# Surface energy and mean nearest-neighbour distance across a set of films with (010) faces

The table lists surface energy and mean nearest-neighbour distance for 8 films with (010) faces. All values were calculated with PET-OMAD-S in UPET 0.3.1.

| crystal | crystal structure | film | surface energy (J/m²) | mean nearest-neighbour distance (Å) |
|---|---|---|---|---|
| Ba2Si3Ge(010) | Imm2 | 9.4 Å | 0.691 | 2.66 |
| Ta3WMo2(010) | Amm2 | 4.8 Å | 3.335 | 2.56 |
| HfTi3N4(010) | C2/m | 4.6 Å | 3.075 | 2.04 |
| TiMo2(010) | Fmmm | 9.1 Å | 2.522 | 2.66 |
| TiO2(010) | Pnma | 7.5 Å | 0.436 | 1.81 |
| Ca2In(010) | Pnma | 10.6 Å | 0.596 | 3.27 |
| TiAl6Mo(010) | C2/m | 9.5 Å | 1.871 | 2.64 |
| TiIrSi2(010) | Pmc2_1 | 9.3 Å | 1.621 | 2.38 |

No clear tendency links the mean nearest-neighbour distance to the surface energy in these data.